Crystals of space group Fm-3m: bulk modulus, band gap and lattice parameter a

Using GPAW 26.7.0 at the r2SCAN+D3(BJ) level, we obtain the bulk modulus, band gap and lattice parameter a for 7 crystals of space group Fm-3m. The table below summarizes them.

| crystal | bulk modulus (GPa) | band gap (eV) | a (Å) |
|---|---|---|---|
| Li3P | 49 | 1.97 | 5.8761 |
| Li3As | 43 | 1.66 | 6.0511 |
| Li3Ge | 36 | 0.00 | 6.1429 |
| Li3Bi | 32 | 0.78 | 6.6342 |
| Li3Pb | 29 | 0.00 | 6.5894 |
| Li3Ag | 28 | 0.00 | 6.3586 |
| Li3In | 27 | 0.00 | 6.5628 |

The bulk modulus spans a range from 27 GPa for Li3In to 49 GPa for Li3P. On the whole, the band gap grows with the bulk modulus, although the trend admits exceptions. One exception concerns Li3Ge and Li3Bi: Li3Ge has the higher bulk modulus, 36 GPa compared with 32 GPa, but its band gap, 0.00 eV, is smaller than the 0.78 eV of Li3Bi.